What follows is a table of 14 point defects in crystals that contain tantalum. For each, the distance to the site's neighbours and change in volume per atom come from calculations with PBEsol, carried out in VASP.

| crystal | crystal structure | defect | mean distance to neighbours (Å) | change in volume (%) |
|---|---|---|---|---|
| TaV2 | cubic Laves | Ti-doped, cell of 24 atoms | 2.9490 | -0.3 |
| TaNbCr4 | F-43m | V-doped, cell of 24 atoms | 2.8444 | -1.1 |
| TiTaAl2 | Pmmm | Mo-doped, cell of 32 atoms | 2.8091 | -0.6 |
| TiTaAl4 | Amm2 | Ga-doped, cell of 36 atoms | 2.7967 | -0.1 |
| TaCo4Mo | F-43m | Nb-doped, cell of 24 atoms | 2.7608 | 0.0 |
| HfTi2TaSi8 | Pm | Mg-doped, cell of 24 atoms | 2.7295 | 1.8 |
| TaRu3 | Cu3Au type | Mo-doped, cell of 32 atoms | 2.6916 | -0.4 |
| TaInSe2S2 | P2_1/c | 25% As | 2.5711 | 2.0 |
| TiTaNbC3 | P3m1 | 16.7% P | 2.5597 | 7.6 |
| TaNb3P4 | Cm | 11.1% Ti | 2.4949 | -0.4 |
| HfTa2C3 | P2/m | 12.5% Nb | 2.2551 | 0.1 |
| ZrTa2C3 | P-3m1 | Mn-doped, cell of 24 atoms | 2.2199 | -2.3 |
| TaNb7N8 | Pmm2 | 14.3% V | 2.1393 | -2.2 |
| ScTaO4 | I4_1md | Ti-doped, cell of 36 atoms | 1.9860 | -0.5 |

Knowing the change in volume per atom of a crystal here tells us little about its distance to the site's neighbours.